Results for films with (110) faces: ionisation energy and minimum direct gap

The ionisation energy and minimum direct gap in this table rest on calculations with HSE06@PBE in GPAW and cover 6 films with (110) faces. The geometries rest on a prior relaxation with PBEsol, a different method from the one used for the values.

\begin{tabular}{lrrrr}
\hline
crystal & crystal structure & film & ionisation energy (eV) & minimum direct gap (eV) \\
\hline
Cs3I2Br(110) & P4/mmm & 12.5 Å & 5.737 & 4.6 \\
Na2PS3(110) & C2/m & 16.7 Å & 5.705 & 4.2 \\
AlN(110) & – & 11 Å, Al at the surface & 6.525 & 4.0 \\
RbH(110) & rock salt & 12.6 Å & 3.885 & 3.5 \\
ZnCdTe2(110) & – & 9 Å, Te at the surface & 5.681 & 2.4 \\
LiAgTe(110) & half-Heusler & 4.6 Å & 4.857 & 2.3 \\
\hline
\end{tabular}

A higher ionisation energy generally goes along with a larger minimum direct gap in this table, although the trend is not strict. One exception involves AlN(110) and Cs3I2Br(110). The ionisation energy of AlN(110) (6.525 eV) exceeds that of Cs3I2Br(110) (5.737 eV), while its minimum direct gap (4.0 eV) is smaller than that of Cs3I2Br(110) (4.6 eV). The ionisation energy hardly differs between Na2PS3(110) and ZnCdTe2(110), at 5.705 eV and 5.681 eV, while the minimum direct gap differs clearly, at 4.2 eV and 2.4 eV. At 6.525 eV, the ionisation energy of AlN(110) is the highest in the table. The lowest ionisation energy belongs to RbH(110), with 3.885 eV.